Maximum shift of a host atom and outward shift of the neighbours of point defects in crystals that contain titanium

In this exercise we look at 10 point defects in crystals that contain titanium. For each one, the maximum shift of a host atom and outward shift of the neighbours were calculated with rev-vdW-DF2, using VASP.

\begin{tabular}{lrrrr}
\hline
crystal & crystal structure & defect & max. shift of a host atom (Å) & mean outward shift of neighbours (Å) \\
\hline
Ti2Mo2Se7S & P3m1 & Ti vacancy (site 1 of 2), cell of 35 atoms & 1.15 & 0.445 \\
TiWSe2S2 & P-6m2 & Ti vacancy, cell of 23 atoms & 0.99 & 0.017 \\
Ti2SeSO & P-6m2 & Ti vacancy (3-fold site), cell of 29 atoms & 0.42 & 0.417 \\
Hf2TiSe6 & C2/m & Se vacancy (next to 1 Hf and 2 Ti), cell of 26 atoms & 0.38 & 0.345 \\
TiMo3S8 & P-6m2 & Mo-on-S antisite (site 2 of 4), cell of 36 atoms & 0.25 & 0.020 \\
TiWTe2Se2 & P3m1 & Ti vacancy, cell of 23 atoms & 0.14 & 0.049 \\
TiSnSe2S2 & P3m1 & S-on-Sn antisite, cell of 24 atoms & 0.10 & -0.079 \\
Hf2TiS6 & C2/m & Ti-on-Hf antisite, cell of 27 atoms & 0.08 & -0.081 \\
TiWMoS6 & P3m1 & Mo-on-Ti antisite, cell of 36 atoms & 0.03 & -0.007 \\
TiMoTe3Se & P3m1 & Mo-on-Ti antisite, cell of 24 atoms & 0.03 & -0.009 \\
\hline
\end{tabular}

There is a clear tendency here: where the outward shift of the neighbours is larger, the maximum shift of a host atom is usually larger too. Compare the Se vacancy in Hf2TiSe6 and the Ti vacancy in TiWSe2S2. The Se vacancy in Hf2TiSe6 has the larger outward shift of the neighbours, 0.345 Å against 0.017 Å. But its maximum shift of a host atom, 0.38 Å, is smaller than the 0.99 Å of the Ti vacancy in TiWSe2S2. Here is one more exception to the tendency. Compare the Mo-on-Ti antisite in TiWMoS6 (outward shift of the neighbours: -0.007 Å, maximum shift of a host atom: 0.03 Å) with the S-on-Sn antisite in TiSnSe2S2 (outward shift of the neighbours: -0.079 Å, maximum shift of a host atom: 0.10 Å). Of the two, the Mo-on-Ti antisite in TiWMoS6 has the larger outward shift of the neighbours, but its maximum shift of a host atom is smaller.